## Table of density and formation energy for crystals of space group Pmm2

For 9 crystals of space group Pmm2, the table gives the density and formation energy as calculated with r2SCAN+D3(BJ) in VASP 6.6.1. We obtain the mean atomic mass from the formula alone, not from the calculations.

```
crystal    density (g/cm³)  formation energy (eV/atom)  mean atomic mass (u)
ZnSn3O4               5.93                       −1.36                  60.7
CdSn3O4               6.58                       −1.31                  66.6
Zr3NbSe8              5.61                       −1.27                  83.2
ZrTaW2S8              6.41                       −1.14                  74.7
Ti2ReWS8              5.47                       −1.10                  60.2
Ta2ReMoS8             6.75                       −1.01                  75.0
NbMo3Se8              6.75                       −0.80                  84.4
TaNbW2Se8             8.27                       −0.77                 106.1
AlB7Sb8               4.61                        0.88                  67.3
```

On the whole, the crystals with the higher density also have the higher mean atomic mass. Compare CdSn3O4 and Zr3NbSe8. The density of CdSn3O4 is higher, 6.58 g/cm³ against 5.61 g/cm³, but its mean atomic mass is lower: 66.6 u against 83.2 u. Why is Zr3NbSe8 less dense than CdSn3O4 although its atoms are heavier? Density equals mean atomic mass over volume per atom, and the volume per atom of Zr3NbSe8 is 24.6 Å³, against 16.8 Å³ for CdSn3O4. That larger volume more than makes up for the heavier atoms. The density is highest for TaNbW2Se8 and lowest for AlB7Sb8: 8.27 g/cm³ against 4.61 g/cm³.